Band gaps for a set of crystals that contain selenium

Below are calculated values of band gaps for 13 crystals that contain selenium. The calculations used HSE06 in the unnamed code. Before these calculations, each structure had been relaxed with r2SCAN. The mean atomic mass is given for reference. It follows from the formula alone. Some of these crystals exist only on paper. The calculations do not tell which of them can be made.

```
crystal              mean atomic mass (u)  band gap (eV)
TeSeO6 (R-3)                         37.8          2.578
Y2CuPSe2 (I-4m2)                     71.7          1.557
Li2YSbTeSe3 (Pm)                     73.6          1.489
ZrZnCu2Se4 (I-42m)                   74.9          1.796
Sn2Se3S (C2)                         84.4          2.337
Nb6PbSe16 (Amm2)                     88.2          0.000
ZnCd5Se6 (P3m1)                      91.8          1.536
GeSb2Te2Se2 (Imm2)                  104.2          0.000
SnPbSe2 (R-3m)                      121.0          0.210
ZnPb2Te2Se (I4/mmm)                 135.7          0.475
CdPb2Te2Se (I4/mmm)                 143.5          0.286
Hg2Pb2TeSe3 (Fmm2)                  147.5          0.709
HgPb2Te2Se (I4/mmm)                 158.2          0.000
```

In the series ZnPb2Te2Se 0.475 eV, CdPb2Te2Se 0.286 eV, HgPb2Te2Se 0.000 eV, one element moves down its group of the periodic table. The band gap falls at each step. Crystals with a higher mean atomic mass mostly have a smaller band gap. The tendency has exceptions. Compare Hg2Pb2TeSe3 with Nb6PbSe16. The mean atomic mass of Hg2Pb2TeSe3 is higher, at 147.5 u versus 88.2 u. Its band gap, at 0.709 eV versus 0.000 eV, is larger all the same. CdPb2Te2Se and GeSb2Te2Se2 form a further exception. CdPb2Te2Se has the higher mean atomic mass, 143.5 u against 104.2 u, yet its band gap is larger, 0.286 eV against 0.000 eV. Split the table into the 6 crystals that contain lead and the rest. The mean band gap is 0.280 eV for the first group and 1.613 eV for the second.